**Calculated minimum direct gap and volume per atom for crystals that contain oxygen**

For 8 crystals that contain oxygen, minimum direct gap and volume per atom were calculated with AM05 using Quantum ESPRESSO 7.5. The results are given below.

```
crystal             minimum direct gap (eV)  volume per atom (Å³)
Cs2TaNbO6 (P4/mmm)                      1.3                13.769
YTlO3 (R32)                             1.4                14.574
SrTiO3 (I4/mcm)                         2.0                11.850
NaNbO3 (P4mm)                           2.6                12.490
LiNbO3 (P4mm)                           2.6                12.580
Ba2TiSnO6 (Fm-3m)                       2.9                13.369
Mg2SiO4 (spinel)                        4.9                 9.504
Al2O3 (R-3c)                            6.1                 8.570
```

Minimum direct gap ranges from 1.3 eV for Cs2TaNbO6 to 6.1 eV for Al2O3. On the whole, volume per atom decreases as minimum direct gap increases. Entries with a larger minimum direct gap mostly show a smaller volume per atom. Ba2TiSnO6 and SrTiO3 deviate from this tendency. Ba2TiSnO6 has the larger minimum direct gap of the two (2.9 eV against 2.0 eV), yet its volume per atom is larger than that of SrTiO3 (13.369 Å³ against 11.850 Å³).